### Values of volume per atom and minimum optical phonon frequency for crystals that contain mercury

This table gives calculated volume per atom and minimum optical phonon frequency for 11 crystals that contain mercury. The calculations used MACE-MPA-0 and were run in MACE 0.3.16. Unlike the other columns, the mean atomic mass is derived from the formula rather than from the calculations.

```
crystal,structure,volume per atom (Å³),min. optical phonon at Γ (cm⁻¹),mean atomic mass (u)
HgPbSe2,P3m1,36.1,16.16,141.4
SrHgPBr,Pmm2,32.3,36.71,99.8
ZnHgPb6Se8,P2/m,30.2,-50.83,133.8
HgSn2,fluorite,29.8,56.84,146.0
HgSO4,F-43m,26.3,-118.57,49.4
Mg2ZnHgS4,Cm,21.6,-33.61,55.4
Ba2CdHgO4,P4/mmm,21.4,-63.68,81.5
Sr2Ga2HgO6,R-3m,17.2,-183.86,55.6
HgOs4Pb,P-6m2,16.7,-70.22,194.8
Fe4HgPb,P-6m2,15.6,-59.79,105.2
HgPd3C,Pm-3m,14.5,-100.95,106.4
```

Values of the minimum optical phonon frequency extend from 56.84 cm⁻¹ in the case of HgSn2 to −183.86 cm⁻¹ in the case of Sr2Ga2HgO6. As a rule, though with some exceptions, the volume per atom is larger for crystals whose minimum optical phonon frequency is higher. Compared with HgSO4, Fe4HgPb has a higher minimum optical phonon frequency (−59.79 cm⁻¹ versus −118.57 cm⁻¹) but a smaller volume per atom (15.6 Å³ versus 26.3 Å³), contrary to the general pattern. The 3 crystals that contain oxygen have a mean minimum optical phonon frequency of −122.04 cm⁻¹, compared with −25.71 cm⁻¹ for the rest.

The phonon table reports imaginary frequencies as negative values, and any such value indicates that the structure is not stable in this form.